**A table of maximum zone-centre phonon frequency without LO shift and minimum optical phonon frequency for crystals that contain aluminium**

Here are the maximum zone-centre phonon frequency without LO shift and minimum optical phonon frequency I calculated for 13 crystals that contain aluminium, using PET-OMat-S as implemented in UPET 0.3.1.

<table>
<tr><th>crystal</th><th>structure</th><th>max. phonon at Γ, no LO shift (cm⁻¹)</th><th>min. optical phonon at Γ (cm⁻¹)</th></tr>
<tr><td>Sc3AlN4</td><td>C2/m</td><td>656.87</td><td>180.1</td></tr>
<tr><td>Sc2AlInN4</td><td>P2/m</td><td>656.12</td><td>134.1</td></tr>
<tr><td>YAl2InN4</td><td>Pm</td><td>738.24</td><td>119.5</td></tr>
<tr><td>TaNbAl2O8</td><td>Cm</td><td>919.34</td><td>106.3</td></tr>
<tr><td>Mn6AlAuC2</td><td>P4/mmm</td><td>671.25</td><td>98.1</td></tr>
<tr><td>Al5Cu4Pt</td><td>C2/m</td><td>368.98</td><td>89.1</td></tr>
<tr><td>AlGaBiP</td><td>Pmm2</td><td>368.99</td><td>63.2</td></tr>
<tr><td>Al2SbAs</td><td>Pmn2_1</td><td>354.51</td><td>61.0</td></tr>
<tr><td>Zn3Al5Au4</td><td>P-42m</td><td>286.87</td><td>58.8</td></tr>
<tr><td>AlIn2As2P5</td><td>R3m</td><td>397.63</td><td>41.0</td></tr>
<tr><td>AlInAu2Sb4</td><td>P222</td><td>228.56</td><td>-33.4</td></tr>
<tr><td>Al3Ru2W3</td><td>Pmm2</td><td>370.16</td><td>-85.6</td></tr>
<tr><td>AlGaSe3</td><td>Imma</td><td>344.65</td><td>-142.5</td></tr>
</table>

The maximum zone-centre phonon frequency without LO shift and the minimum optical phonon frequency broadly go together here, so that a higher maximum zone-centre phonon frequency without LO shift usually comes with a higher minimum optical phonon frequency. TaNbAl2O8 and Sc3AlN4 go against the trend. With a maximum zone-centre phonon frequency without LO shift of 919.34 cm⁻¹, TaNbAl2O8 lies above Sc3AlN4 at 656.87 cm⁻¹, while its minimum optical phonon frequency is lower, at 106.3 cm⁻¹ against 180.1 cm⁻¹. If you separate out the 3 crystals that contain nitrogen, their mean minimum optical phonon frequency is 144.6 cm⁻¹, against 25.6 cm⁻¹ for the remaining ones. Sc3AlN4 comes out with the highest minimum optical phonon frequency in the table (180.1 cm⁻¹), and AlGaSe3 with the lowest minimum optical phonon frequency (-142.5 cm⁻¹). The table lists the phonon frequencies, and any that are negative are really imaginary. That is the sign that the structure is not stable in this particular form.